Crystals of space group P1: density, formation energy and mean nearest-neighbour distance

The table lists the density, formation energy and mean nearest-neighbour distance of 12 crystals of space group P1, calculated with PBEsol in Quantum ESPRESSO 7.5.

| crystal | density (g/cm³) | formation energy (eV/atom) | mean nearest-neighbour distance (Å) |
|---|---|---|---|
| Cd10Hg2Te10SeS | 6.1 | -0.346 | 2.7346 |
| HfSi4GeN8 | 5.3 | -0.975 | 1.7600 |
| HfSiGeO6 | 4.4 | -2.621 | 1.6983 |
| MgZn3Cd2O6 | 5.7 | -1.490 | 2.0004 |
| ZnAg2GeTe2Se2 | 5.9 | -0.190 | 2.5144 |
| Ga3In2AsN4 | 6.4 | -0.218 | 2.0485 |
| Ru2Os2GeSn3 | 12.8 | 0.130 | 2.5575 |
| SiGeN2O | 3.7 | -1.203 | 1.7065 |
| PtPb3P2 | 9.8 | -0.004 | 2.5197 |
| GeSnSeS3 | 3.9 | -0.312 | 2.2821 |
| YZn2InSi2N6 | 5.5 | -0.873 | 1.8535 |
| GaInP2N4O2 | 4.5 | -0.778 | 1.6772 |

A higher formation energy generally goes with a larger mean nearest-neighbour distance, although not in every case. A departure from this pattern appears for GaInP2N4O2 and MgZn3Cd2O6. The formation energy is higher for GaInP2N4O2 (-0.778 eV/atom) than for MgZn3Cd2O6 (-1.490 eV/atom), yet the mean nearest-neighbour distance is smaller for GaInP2N4O2 (1.6772 Å) than for MgZn3Cd2O6 (2.0004 Å). Another counterexample is ZnAg2GeTe2Se2. Although its formation energy (-0.190 eV/atom) is higher than that of Cd10Hg2Te10SeS (-0.346 eV/atom), its mean nearest-neighbour distance (2.5144 Å) is smaller than that of Cd10Hg2Te10SeS (2.7346 Å). Ru2Os2GeSn3 shows the highest formation energy, 0.130 eV/atom. At the other end, HfSiGeO6 has the lowest formation energy, -2.621 eV/atom.